Calculated shear modulus and longitudinal speed of sound for crystals of three elements

For 10 crystals of three elements, the shear modulus and longitudinal speed of sound were calculated with PET-OMat-S using UPET, and the results are collected in the table below.

| crystal | shear modulus (GPa) | longitudinal speed of sound (km/s) |
|---|---|---|
| Ti7C3N4 (I4mm) | 173 | 9.73 |
| MoSiGe (Cmcm) | 140 | 6.94 |
| RuMoN2 (P6_3/mmc) | 114 | 6.86 |
| Ni4IrSi10 (Immm) | 41 | 6.12 |
| KMnF3 (cubic perovskite) | 28 | 5.51 |
| FeCo2Pd (P4mm) | 69 | 5.23 |
| FeAuSi2 (Pmn2_1) | 61 | 5.00 |
| AlCuTe2 (I-42d) | 21 | 3.91 |
| Y2BiSb (R-3m) | 28 | 3.64 |
| LiVTe2 (R-3m) | 13 | 3.04 |

The longitudinal speed of sound ranges from 3.04 km/s for LiVTe2 up to 9.73 km/s for Ti7C3N4. The shear modulus and the longitudinal speed of sound broadly rise together: entries whose shear modulus is higher mostly have a longitudinal speed of sound that is higher too. An exception is FeCo2Pd compared with Ni4IrSi10: although the shear modulus of FeCo2Pd is higher (69 GPa against 41 GPa), its longitudinal speed of sound is lower (5.23 km/s against 6.12 km/s). The comparison of FeAuSi2 with KMnF3 gives a further counter-example. The shear modulus of FeAuSi2 is higher (61 GPa versus 28 GPa), yet its longitudinal speed of sound is lower, at 5.00 km/s as opposed to 5.51 km/s.